The table lists the calculated heat capacity at 300 K and shear modulus of 10 crystals of two elements, obtained with PBEsol in Quantum ESPRESSO.

| crystal | structure | isobaric heat capacity at 300 K (J/(K·mol of atoms)) | shear modulus (GPa) |
|---|---|---|---|
| HgTe | zinc blende | 24.6 | 13.85 |
| IrRu | WC type | 24.3 | 183.55 |
| PtSn2 | fluorite | 25.0 | 27.01 |
| Be5Pt | F-43m | 17.1 | 169.38 |
| Al2Cu | antifluorite | 22.9 | 60.00 |
| PbF2 | fluorite | 25.2 | 24.17 |
| VPd2 | Immm | 24.4 | 91.99 |
| Na2O | antifluorite | 23.1 | 31.84 |
| SrAl2 | cubic Laves | 24.5 | 40.18 |
| Al5Mo | P6_322 | 22.4 | 100.41 |

Be5Pt has the lowest heat capacity at 300 K (17.1 J/(K·mol of atoms)), and PbF2 the highest (25.2 J/(K·mol of atoms)). A higher shear modulus tends to go with a lower heat capacity at 300 K. Although the shear modulus of IrRu is higher than that of Al2Cu (183.55 GPa against 60.00 GPa), its heat capacity at 300 K is higher (24.3 J/(K·mol of atoms) against 22.9 J/(K·mol of atoms)).